Using SIESTA with LDA, the densities were calculated for 12 crystals that contain antimony, and the results are gathered in the table. The mean atomic mass is included for reference. It follows from the formula and is not an outcome of the calculations.

```
crystal       structure  density (g/cm³)  mean atomic mass (u)
V3BiSb             R-3m              9.2                 96.71
NbBi2SbI2         P-6m2              8.8                147.74
In5Ag3Sn3Sb        Amm2              7.6                114.63
NbSbCl              R3m              6.3                 83.37
GaB2Sb3            P3m1              6.1                 76.10
In4BiSbP2          Pmm2              5.9                106.50
GaInSbAs            R3m              5.6                 95.31
Sr4BiSb            I4mm              5.3                113.54
AlGa2InSbAs3         Cm              5.2                 78.47
Al3Ga2Sb4P          R3m              4.6                 73.84
SiSbCl             P3m1              4.3                 61.77
Al2SbAs            P3m1              4.1                 62.66
```

At one end of the range sits V3BiSb, with a density of 9.2 g/cm³. At the other end is Al2SbAs, with 4.1 g/cm³. There is a general trend for the density to be higher where the mean atomic mass is higher. Still, there are departures from the trend, such as Sr4BiSb and NbSbCl. Here Sr4BiSb has the higher mean atomic mass, at 113.54 u against 83.37 u, while its density is lower, at 5.3 g/cm³ against 6.3 g/cm³. Although the atoms of Sr4BiSb are heavier than those of NbSbCl, Sr4BiSb is less dense. Its volume per atom of 35.39 Å³, compared with 22.08 Å³ for NbSbCl, explains this fully, because density is mean atomic mass over volume per atom.

LDA usually gives volumes slightly smaller than measured ones, and so densities that are slightly too high. Not all of these crystals need be possible to make, and calculations of this kind cannot settle the question. Some exist only on paper.